### Gap between filled and empty levels, maximum shift of a host atom and outward shift of the neighbours for a set of selenium vacancies

For 11 selenium vacancies, the gap between filled and empty levels, maximum shift of a host atom and outward shift of the neighbours were calculated with PBEsol using GPAW. The values are given below.

```
crystal      crystal structure                                                defect  gap between filled and empty levels (eV)  max. shift of a host atom (Å)  mean outward shift of neighbours (Å)
BiSb3Te2Se4                  –     Se vacancy (site 3 of 4), sheet, cell of 19 atoms                                       0.4                           0.18                                 -0.06
GeSb2Te3Se                   –                   Se vacancy, sheet, cell of 27 atoms                                       0.1                           0.19                                 -0.07
Ge6TeSe2S3                P3m1            Se vacancy (site 1 of 2), cell of 35 atoms                                       0.0                           0.27                                 -0.14
ZrSnSe2S2                   Cc  Se vacancy (next to 2 Sn and 1 Zr), cell of 23 atoms                                       0.0                           0.35                                  0.15
HfSe2                        –                   Se vacancy, sheet, cell of 35 atoms                                       0.0                           0.39                                  0.39
Al2Se3                      Cc            Se vacancy (site 1 of 3), cell of 29 atoms                                       1.8                           0.51                                 -0.40
Ge3TeSeS                    Cm                          Se vacancy, cell of 23 atoms                                       0.2                           0.53                                 -0.23
Zn2Cd4Se5S                P3m1            Se vacancy (site 3 of 5), cell of 35 atoms                                       0.9                           0.60                                 -0.38
Cd2SeS                    P3m1                          Se vacancy, cell of 35 atoms                                       1.3                           0.72                                 -0.29
ZnSe                  wurtzite                          Se vacancy, cell of 35 atoms                                       1.5                           0.74                                 -0.31
GeSe                       R3m                          Se vacancy, cell of 31 atoms                                       0.3                           0.84                                 -0.20
```

A larger outward shift of the neighbours mostly goes together with a smaller gap between filled and empty levels in this table. A counterexample is given by the Se vacancy in BiSb3Te2Se4 and the Se vacancy in Ge6TeSe2S3. Although the Se vacancy in BiSb3Te2Se4 has the larger outward shift of the neighbours (-0.06 Å against -0.14 Å), a larger gap between filled and empty levels is obtained for it (0.4 eV against 0.0 eV).